**Table of density of states near the Fermi level and work function for films that contain cobalt**

The table lists the density of states near the Fermi level and work function of 8 films that contain cobalt, as calculated with optB86b-vdW in VASP. All calculations use crystal structures that had previously been relaxed with PBE.

```
crystal        crystal structure                     film  DOS within 0.2 eV of the Fermi level (states/eV per atom)  work function (eV)
CoPtSiGe(100)               P2_1                   14.4 Å                                                       0.57               4.860
CoNiSi2(001)                P2_1                    8.9 Å                                                       0.51               4.856
HfCo2Si2(100)             I4/mmm                    3.7 Å                                                       0.85               4.820
MnCoGe(11-20)           P6_3/mmc                    8.2 Å                                                       0.88               4.815
CoCu(11-20)              WC type                    6.2 Å                                                       1.15               4.657
CoGe(100)                   C2/m                    5.8 Å                                                       0.89               4.612
CaCo2Ge2(101)             I4/mmm                   11.1 Å                                                       0.70               4.505
Al6Co(001)                     –  13 Å, Al at the surface                                                       0.44               4.156
```

The density of states near the Fermi level ranges from 0.44 states/eV per atom for Al6Co(001) to 1.15 states/eV per atom for CoCu(11-20). Knowing the density of states near the Fermi level of a crystal in this table gives no clear indication of its work function.